We calculated the density of states near the Fermi level and work function of 9 films with (010) faces that contain oxygen with r2SCAN, using VASP, and the results are collected in the table. The geometry of each crystal comes from an earlier relaxation with PBEsol.

```
crystal,crystal structure,film,DOS within 0.2 eV of the Fermi level (states/eV per atom),work function (eV)
RuGeO4(010),Cmmm,12.7 Å,0.49,6.461
Ag3O4(010),–,"9 Å, O at the surface",0.58,6.219
IrRuO4(010),–,"10 Å, O at the surface",0.54,5.957
Ag3NO3(010),–,"9 Å, N at the surface",0.36,5.552
VRuO4(010),P2_1/c,7.2 Å,0.64,5.502
Ta2S2O3(010),–,"13 Å, S at the surface",0.53,4.335
NbVO4(010),Pmma,7.8 Å,0.34,4.167
WMoO5(010),Amm2,9.3 Å,0.30,3.990
Na3C2O4(010),–,"8 Å, C at the surface",0.26,3.079
```

The work function spans from 3.079 eV for Na3C2O4(010) up to 6.461 eV for RuGeO4(010). If we compare the density of states near the Fermi level with the work function, we find that the two rise together for the most part. VRuO4(010) does not fit this tendency: its density of states near the Fermi level is higher than that of RuGeO4(010) (0.64 states/eV per atom against 0.49 states/eV per atom), yet its work function is smaller (5.502 eV against 6.461 eV).